## Change in volume per atom and distance to the site's neighbours of point defects in crystals that contain platinum from calculation

Below are 9 point defects in crystals that contain platinum. Their change in volume per atom and distance to the site's neighbours come from PBEsol calculations carried out in VASP 6.6.1.

| crystal | crystal structure | defect | change in volume (%) | mean distance to neighbours (Å) |
|---|---|---|---|---|
| PdPtTeS | Pmm2 | 25% Bi | 4.52 | 2.839 |
| TaPt3 | Pmmn | 16.7% Zn | -0.87 | 2.776 |
| PdPtTe2 | P2_1/m | 12.5% Ag | 0.49 | 2.725 |
| PdPt3Si4 | Pmc2_1 | 8.33% Ga | 0.65 | 2.676 |
| Al2PtRu | Heusler | 25% Ga | 0.71 | 2.606 |
| Pt4SbP7 | R3 | 14.3% Sn | 5.53 | 2.569 |
| BaPt | NiAs type | 6.25% Al | 1.36 | 2.517 |
| Rb2PtCl6 | Fm-3m | 16.7% Se | 0.32 | 2.414 |
| CoPtO2 | R-3m | 7.14% N | -0.24 | 1.864 |

The largest change in volume per atom belongs to Pt4SbP7 with 14.3% Sn, at 5.53 %. The smallest belongs to TaPt3 with 16.7% Zn, at -0.87 %. Knowing the distance to the site's neighbours of a crystal in this table says little about its change in volume per atom. Al2PtRu with 25% Ga and Pt4SbP7 with 14.3% Sn have nearly the same distance to the site's neighbours, 2.606 Å and 2.569 Å, but clearly different changes in volume per atom, 0.71 % and 5.53 %.